# Calculated minimum direct gaps of crystals of three elements

Calculated values of the minimum direct gaps follow for 9 crystals of three elements. The method is revPBE+D3(BJ), and the program is VASP. The structures used here are those relaxed with PBEsol. Mean atomic masses are obtained from the formulas, independently of any calculation.

| crystal | structure | mean atomic mass (u) | minimum direct gap (eV) |
|---|---|---|---|
| GaInN2 | P3m1 | 53.1 | 0.4 |
| Ca3BN3 | P4/mmm | 24.7 | 0.7 |
| GaInP2 | P3m1 | 61.6 | 0.8 |
| Li4PCl | R-3m | 15.7 | 0.9 |
| ZnCd3Te4 | Cm | 114.1 | 0.9 |
| Ba3SrTe4 | Pm-3m | 126.3 | 1.6 |
| Ga2SeS | Pmn2_1 | 62.6 | 1.8 |
| Al5As3P2 | Cm | 42.2 | 1.9 |
| Ca2BrCl3 | P-6m2 | 44.4 | 4.4 |

Highest value of minimum direct gap: Ca2BrCl3, 4.4 eV. Lowest value: GaInN2, 0.4 eV. Sorting by the minimum direct gap does not give any clear pattern in the mean atomic mass.